# Crystals of three elements: band gap, volume per atom and density

Below are band gap, volume per atom and density for 7 crystals of three elements. The values come from PBEsol+U calculations run in SIESTA. Mean atomic masses come from the formulas, not from the calculations.

| crystal | band gap (eV) | volume per atom (Å³) | density (g/cm³) | mean atomic mass (u) |
|---|---|---|---|---|
| ZrWO5 (I4mm) | 1.25 | 19.4 | 4.34 | 51 |
| InCuSe2 (P6_3/mmc) | 0.26 | 26.2 | 5.32 | 84 |
| MgZrO3 (P4mm) | 2.17 | 13.9 | 3.90 | 33 |
| CuReO4 (Fd-3m) | 2.44 | 13.6 | 6.39 | 52 |
| Li2MnO2 (P-3m1) | 2.50 | 9.3 | 3.58 | 20 |
| MgSeO4 (Cmcm) | 2.32 | 12.3 | 3.76 | 28 |
| MgCrO4 (Cmcm) | 2.52 | 12.2 | 3.18 | 23 |

The table shows a tendency: a larger volume per atom goes mostly with a smaller band gap. CuReO4 and MgSeO4 go against this. CuReO4 has the larger volume per atom (13.6 Å³ against 12.3 Å³), yet its band gap is larger: 2.44 eV against 2.32 eV. InCuSe2 has the largest volume per atom in the table, 26.2 Å³. Li2MnO2 has the smallest, 9.3 Å³.